The table collects calculated mean nearest-neighbour distance and formation energy for 11 crystals that contain zirconium. The method was LDA, and the program Quantum ESPRESSO.

\begin{tabular}{lrrr}
\hline
crystal & structure & mean nearest-neighbour distance (Å) & formation energy (eV/atom) \\
\hline
Zr5Sb3As & P6\_3/mcm & 2.8014 & -0.95 \\
Zr10SiSb6As & P-31m & 2.7915 & -0.93 \\
ZrPdSn & half-Heusler & 2.7100 & -0.87 \\
ZrSi2 & Fddd & 2.6267 & -0.66 \\
Zr3HfNi4Sn4 & P-43m & 2.5999 & -0.76 \\
BaZrSeO2 & P4/mmm & 2.3950 & -2.75 \\
SrZrSeO2 & P4/mmm & 2.3547 & -2.78 \\
Zr3Hf3C2N2 & R3 & 2.2365 & -1.25 \\
ScZr2B6 & R-3m & 2.0312 & -1.05 \\
ZrTiPb2O6 & P4mm & 2.0230 & -2.73 \\
ZrTiO4 & P-4m2 & 1.9741 & -3.53 \\
\hline
\end{tabular}

By and large, mean nearest-neighbour distance and formation energy rise together in this table, with a larger mean nearest-neighbour distance usually meaning a higher formation energy. The tendency has exceptions. One is Zr5Sb3As, which has a larger mean nearest-neighbour distance than ZrSi2 (2.8014 Å against 2.6267 Å) but a formation energy of -0.95 eV/atom, lower than the -0.66 eV/atom of ZrSi2. Of all the crystals listed, Zr5Sb3As has the largest mean nearest-neighbour distance (2.8014 Å) and ZrTiO4 the smallest (1.9741 Å).